Crystals of four elements, calculated volume per atom, elastic constant C44 and elastic constant C33

This table holds calculated volume per atom, elastic constant C44 and elastic constant C33 for 6 crystals of four elements. The method is PET-MAD-S 1.6, and the program is UPET. Whether each of these crystals can be made is not shown by such calculations, and some are known only on paper.

| crystal | volume per atom (Å³) | C44 (GPa) | C33 (GPa) |
|---|---|---|---|
| Al8Bi4AsP3 (R3m) | 26.30 | 28 | 121.2 |
| Ga2InAsP2 (I-4m2) | 22.89 | 51 | 103.7 |
| LaMg2Te3F (P-6m2) | 25.54 | 26 | 94.6 |
| Li2VAgO4 (P-6m2) | 12.21 | 4 | 53.6 |
| Sr2InCdHg4 (R-3m) | 26.40 | 8 | 52.4 |
| CsTlBrF (P4mm) | 36.18 | 2 | 27.3 |

Of all entries, Al8Bi4AsP3 has the highest elastic constant C33 (121.2 GPa) and CsTlBrF the lowest (27.3 GPa). Crystals with a higher elastic constant C33 mostly have a higher elastic constant C44 as well. Against this tendency, the elastic constant C33 of Al8Bi4AsP3 exceeds that of Ga2InAsP2 (121.2 GPa against 103.7 GPa), while its elastic constant C44 is lower: 28 GPa against 51 GPa.